## Densities of states near the Fermi level of crystals that contain titanium

Using VASP 6.6.1, I obtained the densities of states near the Fermi level of 8 crystals that contain titanium at the r2SCAN level. These calculated values are listed in the table. The structures used here had been relaxed with LDA in advance. Unlike the other columns, the mean atomic mass is not a result of the calculations but is fixed by the formula.

```
crystal,structure,DOS within 0.2 eV of the Fermi level (states/eV per atom),mean atomic mass (u)
TiSnTeO2,Pmm2,0.07,65.2
Sr2TiNbO6,P4/mmm,0.19,41.2
Ba2TiNbO6,P4/mmm,0.22,51.1
TiTaPb2O6,P4/mmm,0.27,73.9
TiVPb2O6,P4/mmm,0.30,60.9
Ti3WN4,P-3m1,0.36,47.9
HfTiGe2,Amm2,0.37,92.9
TiClF,P6_3/mmc,0.58,34.1
```

The calculated density of states near the Fermi level is lowest for TiSnTeO2, with 0.07 states/eV per atom, and highest for TiClF, with 0.58 states/eV per atom. The mean atomic masses and densities of states near the Fermi level in the table do not vary together in any evident manner.